# The change in volume per atom and density of states near the Fermi level of tantalum-doped crystals from calculation

Calculated values of change in volume per atom and density of states near the Fermi level for 18 tantalum-doped crystals are collected in the table. All calculations used r2SCAN and were run in the unnamed plane-wave code.

```
crystal    crystal structure                                                                defect  change in volume (%)  DOS within 0.4 eV of the Fermi level (states/eV per atom)
Zr3NbC2N2               R-3m                                            Ta-doped, cell of 32 atoms                -0.116                                                        0.3
HfAl3                 I4/mmm                                            Ta-doped, cell of 40 atoms                -0.748                                                        0.3
AlRu               CsCl type                                            Ta-doped, cell of 32 atoms                 1.638                                                        0.6
TiAl2                   Cmmm                                            Ta-doped, cell of 36 atoms                 0.079                                                        0.4
WN                  wurtzite                                            Ta-doped, cell of 36 atoms                 0.646                                                        0.6
Hf5NbC6                P-3m1                                            Ta-doped, cell of 48 atoms                -0.064                                                        0.2
ZrHfC                 Pmn2_1                                            Ta-doped, cell of 24 atoms                -1.108                                                        0.5
Hf4Co7Ge6              Im-3m                                            Ta-doped, cell of 34 atoms                -0.609                                                        0.5
NbAu2                 P6/mmm                                            Ta-doped, cell of 27 atoms                -0.057                                                        0.3
Zr5Si3              P6_3/mcm                                            Ta-doped, cell of 32 atoms                -0.988                                                        0.5
NbMoN2                  Pmm2                                            Ta-doped, cell of 32 atoms                -0.018                                                        0.4
Ti4Si3Ge                Fmmm                                            Ta-doped, cell of 32 atoms                 0.614                                                        0.6
VB2                   P6/mmm                                            Ta-doped, cell of 24 atoms                 2.633                                                        0.4
ZrHfN                 Pmn2_1                                            Ta-doped, cell of 24 atoms                -1.373                                                        0.4
WB2                 P6_3/mmc                                            Ta-doped, cell of 48 atoms                 0.342                                                        0.3
TiAl                  P4/mmm                                            Ta-doped, cell of 32 atoms                 0.141                                                        0.8
ReO3                  P6_322  Ta-doped, +1.5% biaxial strain in the (0001) plane, cell of 24 atoms                 1.493                                                        0.2
Zr5Ge3              P6_3/mcm                                            Ta-doped, cell of 32 atoms                -0.901                                                        0.5
```

Ta-doped VB2 has the largest change in volume per atom in the table, at 2.633 %, and Ta-doped ZrHfN the smallest, at -1.373 %. The density of states near the Fermi level and the change in volume per atom show no clear relation in this table.